### Table of volume per atom and Young's modulus for crystals of space group Cmcm

Here are 10 crystals of space group Cmcm. For each one we give the volume per atom and Young's modulus, calculated with SevenNet-l3i5 in SevenNet.

| crystal | volume per atom (Å³) | Young's modulus (GPa) |
|---|---|---|
| La4BiSb | 33.8 | 41.27 |
| Hf3Co2Ge3 | 16.2 | 118.85 |
| LiTaO3 | 14.7 | 41.84 |
| MgZr2O5 | 14.0 | 149.81 |
| MgMoO4 | 13.9 | 85.50 |
| Hf2ZnO5 | 13.7 | 143.75 |
| Ti3Co2Si3 | 13.6 | 181.23 |
| Co2Mo3Si3 | 13.1 | 170.25 |
| ScAlGaN3 | 10.1 | 311.43 |
| Fe2WB3 | 9.0 | 232.74 |

Crystals with a larger volume per atom tend to have a lower Young's modulus. Take Hf3Co2Ge3 and LiTaO3. The volume per atom of Hf3Co2Ge3 is larger, 16.2 Å³ against 14.7 Å³. But its Young's modulus is higher, 118.85 GPa against 41.84 GPa. ScAlGaN3 has the highest Young's modulus in the table, at 311.43 GPa. La4BiSb has the lowest Young's modulus, at 41.27 GPa.